Surface energy and mean nearest-neighbour distance of films with (111) faces

The table lists the surface energy and mean nearest-neighbour distance of 9 films with (111) faces, calculated with SevenNet-0 in SevenNet.

```json
[
  {"crystal": "Mg2Sn(111)", "crystal structure": "antifluorite", "film": "15.7 Å", "surface energy (J/m²)": 0.486, "mean nearest-neighbour distance (Å)": 2.912},
  {"crystal": "Ru(111)", "crystal structure": "fcc", "film": "8.7 Å", "surface energy (J/m²)": 2.885, "mean nearest-neighbour distance (Å)": 2.661},
  {"crystal": "La3In(111)", "crystal structure": "Cu3Au type", "film": "11.7 Å", "surface energy (J/m²)": 0.487, "mean nearest-neighbour distance (Å)": 3.467},
  {"crystal": "Al(111)", "crystal structure": "fcc", "film": "20.9 Å", "surface energy (J/m²)": 0.592, "mean nearest-neighbour distance (Å)": 2.841},
  {"crystal": "SrCa3(111)", "crystal structure": "Cu3Au type", "film": "9.7 Å", "surface energy (J/m²)": 0.203, "mean nearest-neighbour distance (Å)": 3.927},
  {"crystal": "NiSi2(111)", "crystal structure": "fluorite", "film": "9.4 Å", "surface energy (J/m²)": 0.801, "mean nearest-neighbour distance (Å)": 2.327},
  {"crystal": "SrBi3(111)", "crystal structure": "Cu3Au type", "film": "5.8 Å", "surface energy (J/m²)": 0.226, "mean nearest-neighbour distance (Å)": 3.379},
  {"crystal": "Au(111)", "crystal structure": "fcc", "film": "9.5 Å", "surface energy (J/m²)": 0.724, "mean nearest-neighbour distance (Å)": 2.950},
  {"crystal": "Pt3O4(111)", "crystal structure": "Pm-3n", "film": "4.8 Å", "surface energy (J/m²)": 1.029, "mean nearest-neighbour distance (Å)": 1.936}
]
```

A larger mean nearest-neighbour distance generally goes with a lower surface energy. An exception: Ru(111), with a larger mean nearest-neighbour distance than NiSi2(111) (2.661 Å against 2.327 Å), has a surface energy of 2.885 J/m², which is higher than the 0.801 J/m² of NiSi2(111). Highest value of surface energy: Ru(111), 2.885 J/m². Lowest value: SrCa3(111), 0.203 J/m².